For 14 crystals of space group Pm I give here the mean nearest-neighbour distance and formation energy. The values come from my own calculations with PBEsol, run in GPAW.

```json
[
  {"crystal": "W2Mo2Si5Ge3", "mean nearest-neighbour distance (Å)": 2.60, "formation energy (eV/atom)": -0.36},
  {"crystal": "Zr3HfSe8", "mean nearest-neighbour distance (Å)": 2.68, "formation energy (eV/atom)": -1.30},
  {"crystal": "Zn3Pd3GeSn", "mean nearest-neighbour distance (Å)": 2.65, "formation energy (eV/atom)": -0.34},
  {"crystal": "ZrHf2Ti3Al2Ni", "mean nearest-neighbour distance (Å)": 2.66, "formation energy (eV/atom)": -0.29},
  {"crystal": "Zr2Ti2Si3Ge", "mean nearest-neighbour distance (Å)": 2.55, "formation energy (eV/atom)": -0.88},
  {"crystal": "PdPt2RuSi4", "mean nearest-neighbour distance (Å)": 2.42, "formation energy (eV/atom)": -0.71},
  {"crystal": "Zr2HfIn3C6", "mean nearest-neighbour distance (Å)": 2.32, "formation energy (eV/atom)": 0.39},
  {"crystal": "PtIr3Ge4", "mean nearest-neighbour distance (Å)": 2.47, "formation energy (eV/atom)": -0.41},
  {"crystal": "Cd4Te2SeS", "mean nearest-neighbour distance (Å)": 2.62, "formation energy (eV/atom)": -0.46},
  {"crystal": "PdPt3Si3Ge", "mean nearest-neighbour distance (Å)": 2.44, "formation energy (eV/atom)": -0.65},
  {"crystal": "Ti3CoNi2Si2Ge", "mean nearest-neighbour distance (Å)": 2.40, "formation energy (eV/atom)": -0.81},
  {"crystal": "Si2Ge9C5", "mean nearest-neighbour distance (Å)": 1.97, "formation energy (eV/atom)": 0.62},
  {"crystal": "HfNb3Si4", "mean nearest-neighbour distance (Å)": 2.51, "formation energy (eV/atom)": -0.69},
  {"crystal": "AlGa2InSb2As2", "mean nearest-neighbour distance (Å)": 2.53, "formation energy (eV/atom)": -0.18}
]
```

The highest formation energy in the table belongs to Si2Ge9C5 (0.62 eV/atom), the lowest to Zr3HfSe8 (-1.30 eV/atom). Knowing the formation energy of a crystal in this table tells little about its mean nearest-neighbour distance.

I cannot tell from these calculations whether every one of these crystals can be made. Some are known only on paper.